We calculated outward shift of the neighbours, defect formation energy and density of states near the Fermi level for 9 point defects in crystals that contain niobium with rev-vdW-DF2 in Quantum ESPRESSO, and the results are collected in the table below.

```
crystal     crystal structure                                             defect  mean outward shift of neighbours (Å)  defect formation energy (eV)  DOS within 0.4 eV of the Fermi level (states/eV per atom)
NbMoTe2Se2              P-6m2                       Mo vacancy, cell of 23 atoms                                 -0.07                          2.66                                                      0.672
NbW3Se7S                 P3m1         Se vacancy (site 6 of 7), cell of 35 atoms                                 -0.07                          3.14                                                      0.236
NbWTe2Se2                P3m1  Se-on-Te antisite (next to 3 W), cell of 24 atoms                                 -0.04                         -0.74                                                      0.458
NbW3SeS7                 P3m1          W vacancy (site 1 of 3), cell of 35 atoms                                 -0.01                          5.21                                                      0.376
NbMoSe4                 P-6m2                       Nb vacancy, cell of 23 atoms                                  0.01                          4.12                                                      0.295
NbW2MoS8                 P3m1          S vacancy (site 5 of 8), cell of 35 atoms                                  0.01                          3.31                                                      0.255
NbMoTeSe3                P3m1                       Mo vacancy, cell of 23 atoms                                  0.02                          4.86                                                      0.856
NbMoSe2S2                P3m1         Se vacancy (site 1 of 4), cell of 35 atoms                                  0.02                          3.00                                                      0.454
NbW2MoSe8               P-6m2                 Nb-on-W antisite, cell of 36 atoms                                  0.03                         -0.94                                                      0.351
```

Of all the crystals listed, the W vacancy in NbW3SeS7 has the highest defect formation energy (5.21 eV) and the Nb-on-W antisite in NbW2MoSe8 the lowest (-0.94 eV). Knowing the defect formation energy of a crystal here tells you little about its density of states near the Fermi level. The defects are neutral, and their energies are for atoms exchanged with the pure elements.